## Computed substitution energy and density of states near the Fermi level for a set of scandium-doped crystals

The table below collects the calculated substitution energy and density of states near the Fermi level of 14 scandium-doped crystals, obtained with r2SCAN in GPAW.

```
crystal    crystal structure                      defect  substitution energy (eV)  DOS within 0.4 eV of the Fermi level (states/eV per atom)
MgZn2            cubic Laves  Sc-doped, cell of 24 atoms                      -0.9                                                       0.29
CaPtSi3                 I4mm  Sc-doped, cell of 25 atoms                       0.5                                                       0.27
CaSi2                   R-3m  Sc-doped, cell of 24 atoms                       0.4                                                       0.24
TiB2                  P6/mmm  Sc-doped, cell of 24 atoms                       0.6                                                       0.12
HfB2                  P6/mmm  Sc-doped, cell of 24 atoms                       0.1                                                       0.09
CrO2                P4_2/mnm  Sc-doped, cell of 24 atoms                      -2.1                                                       0.30
YPt5                  P6/mmm  Sc-doped, cell of 36 atoms                       1.2                                                       0.64
Zr2Al4C5                R-3m  Sc-doped, cell of 33 atoms                       0.6                                                       0.16
YB2                   P6/mmm  Sc-doped, cell of 24 atoms                      -0.5                                                       0.29
Zr6In2Co               P-62m  Sc-doped, cell of 27 atoms                      -0.2                                                       1.04
ZrBeB                  P-6m2  Sc-doped, cell of 24 atoms                       0.8                                                       0.40
Ta2Si                 I4/mcm  Sc-doped, cell of 24 atoms                       0.1                                                       0.54
CaHgGeSb2              P-6m2  Sc-doped, cell of 30 atoms                       0.1                                                       0.43
Ti7Nb3Si6              P-62m  Sc-doped, cell of 32 atoms                      -0.1                                                       0.74
```

Across these crystals, the substitution energy does not follow the density of states near the Fermi level in any evident way.

All defects considered here are neutral, with energies given for atoms exchanged with the pure elements.